**Calculated ionisation energy, electron affinity and minimum direct gap of films with (10-10) faces**

For each of 8 films with (10-10) faces, the table gives ionisation energy, electron affinity and minimum direct gap. The values come from calculations with r2SCAN+rVV10, carried out in VASP. The calculations used structures previously relaxed with PBEsol.

| crystal | crystal structure | film | ionisation energy (eV) | electron affinity (eV) | minimum direct gap (eV) |
|---|---|---|---|---|---|
| LiBr(10-10) | wurtzite | 14.3 Å | 7.42 | 1.79 | 5.62 |
| ScGaO3(10-10) | P6_3/mmc | 5.7 Å | 6.01 | 4.17 | 2.40 |
| GaN(10-10) | wurtzite | 5.5 Å | 5.98 | 3.75 | 2.24 |
| AlN(10-10) | wurtzite | 13.5 Å | 5.90 | 2.73 | 3.30 |
| MgO(10-10) | wurtzite | 14.3 Å | 5.70 | 2.25 | 3.59 |
| InN(10-10) | wurtzite | 6.1 Å | 5.31 | 4.55 | 0.76 |
| Ge(10-10) | P6_3/mmc | 6.9 Å, H-capped | 4.62 | 3.46 | 1.21 |
| SnC(10-10) | wurtzite | 15.4 Å, H-capped | 4.61 | 2.85 | 1.75 |

- Crystals with a higher ionisation energy tend to have a larger minimum direct gap.
- The tendency does not hold in every case. Compare ScGaO3(10-10) and MgO(10-10): the former has the higher ionisation energy (6.01 eV against 5.70 eV), but its minimum direct gap is smaller (2.40 eV against 3.59 eV).
- The ionisation energy is highest for LiBr(10-10) (7.42 eV) and lowest for SnC(10-10) (4.61 eV).